### Films with (001) faces: surface energy and ionisation energy

Calculations with PBE in Quantum ESPRESSO give the surface energy and ionisation energy of the 13 films with (001) faces shown in the table.

| crystal | crystal structure | film | surface energy (J/m²) | ionisation energy (eV) |
|---|---|---|---|---|
| LaNbO4(001) | I4_1/a | 14.7 Å | 0.6 | 6.9 |
| TiO2(001) | Pbcn | 9.9 Å | 0.9 | 7.0 |
| WSBr(001) | F-43m | 15.1 Å | 0.3 | 4.6 |
| NbInO4(001) | P2/c | 5.2 Å | 1.0 | 6.9 |
| Ga2Ge2O7(001) | C2/c | 4.6 Å | 0.9 | 6.9 |
| BiVO4(001) | I4_1/a | 8.8 Å | 0.4 | 7.3 |
| SiO2(001) | P4_12_12 | 8.8 Å | 1.9 | 8.1 |
| LuN(001) | rock salt | 9.5 Å | 1.2 | 3.3 |
| ZnF2(001) | rutile | 7.9 Å | 0.6 | 7.7 |
| SrZrO3(001) | Pnma | 8.7 Å | 1.1 | 5.7 |
| MgSiO3(001) | C2/c | 5.0 Å | 1.0 | 5.8 |
| KBr(001) | rock salt | 13.4 Å | 0.1 | 6.0 |
| SrTe2(001) | Pa-3 | 15.9 Å | 0.2 | 5.0 |

No consistent connection between surface energy and ionisation energy appears in the table. SiO2(001) has the highest ionisation energy in the table, at 8.1 eV, and LuN(001) the lowest, at 3.3 eV.